The elastic constant C11, elastic constant C44, volume per atom and Debye temperature shown below were computed for 7 crystals that contain fluorine using PBE in VASP.

| crystal | C11 (GPa) | C44 (GPa) | volume per atom (Å³) | elastic Debye temperature (K) |
|---|---|---|---|---|
| LiScF4 (R-3m) | 136.8 | 32.11 | 11.49 | 410.78 |
| NaF (rock salt) | 94.0 | 26.71 | 12.95 | 469.58 |
| RbMgF3 (cubic perovskite) | 109.3 | 47.27 | 14.01 | 442.26 |
| KNaGeF6 (F-43m) | 62.9 | 14.38 | 15.82 | 322.32 |
| CaPbF4 (P4/mmm) | 104.2 | 22.56 | 15.94 | 298.36 |
| BaPbF4 (R-3m) | 89.1 | 23.84 | 19.28 | 240.77 |
| CsRbF2 (R-3m) | 37.0 | 13.43 | 26.07 | 186.74 |

The Debye temperature and the volume per atom broadly move in opposite directions: where the Debye temperature is higher, the volume per atom is usually smaller. Among the departures from this tendency is NaF. Its Debye temperature of 469.58 K exceeds the 410.78 K of LiScF4, whereas its volume per atom (12.95 Å³) is larger than the 11.49 Å³ found for LiScF4. At one end of the range stands CsRbF2, with a volume per atom of 26.07 Å³, and at the other LiScF4, with 11.49 Å³. PBE usually gives volumes slightly larger than measured, and therefore densities slightly too low.